**Computed values of band gap, electron affinity and ionisation energy for films with (100) faces**

The table lists the band gap, electron affinity and ionisation energy of 13 films with (100) faces, as calculated with HSE06 in VASP 6.6.1. The crystal structures were relaxed beforehand with r2SCAN.

| crystal | crystal structure | film | band gap (eV) | electron affinity (eV) | ionisation energy (eV) |
|---|---|---|---|---|---|
| ThSO(100) | P4/nmm | 3.9 Å | 4.45 | 2.742 | 7.195 |
| In2AgAsSe2(100) | I-4m2 | 10.7 Å | 0.19 | 4.614 | 4.808 |
| LaCuSeO(100) | P4/nmm | 6.0 Å | 1.85 | 2.024 | 3.879 |
| TiO2(100) | rutile | 6.9 Å | 3.73 | 5.079 | 8.813 |
| GaTlSe2(100) | I4/mcm | 15.9 Å | 1.28 | 4.971 | 6.251 |
| Ga2InSb3(100) | I-4m2 | 4.4 Å | 1.35 | 3.792 | 5.147 |
| In3SbAs2(100) | I-4m2 | 4.4 Å | 1.76 | 3.462 | 5.224 |
| Al4InSb4P(100) | I-4 | 9.6 Å | 0.90 | 4.308 | 5.212 |
| Ge(100) | P4_32_12 | 5.9 Å, H-capped | 2.02 | 3.493 | 5.516 |
| WO3(100) | P4/ncc | 13.1 Å | 2.32 | 7.409 | 9.729 |
| CdHg4S5(100) | Imm2 | 4.2 Å | 2.24 | 3.942 | 6.183 |
| Sc2O3(100) | C2/m | 5.6 Å | 5.53 | 1.794 | 7.325 |
| TiGeO4(100) | I-4m2 | 7.4 Å | 4.62 | 3.792 | 8.415 |

- The ionisation energy ranges from 3.879 eV for LaCuSeO(100) to 9.729 eV for WO3(100).
- The band gap is mostly larger where the ionisation energy is higher.
- This tendency is not followed by GaTlSe2(100) and LaCuSeO(100). Although GaTlSe2(100) has the higher ionisation energy (6.251 eV against 3.879 eV), its band gap is smaller (1.28 eV against 1.85 eV).
- Averaged over the 6 crystals that contain oxygen, the ionisation energy is 7.559 eV. For the other crystals the average is 5.477 eV.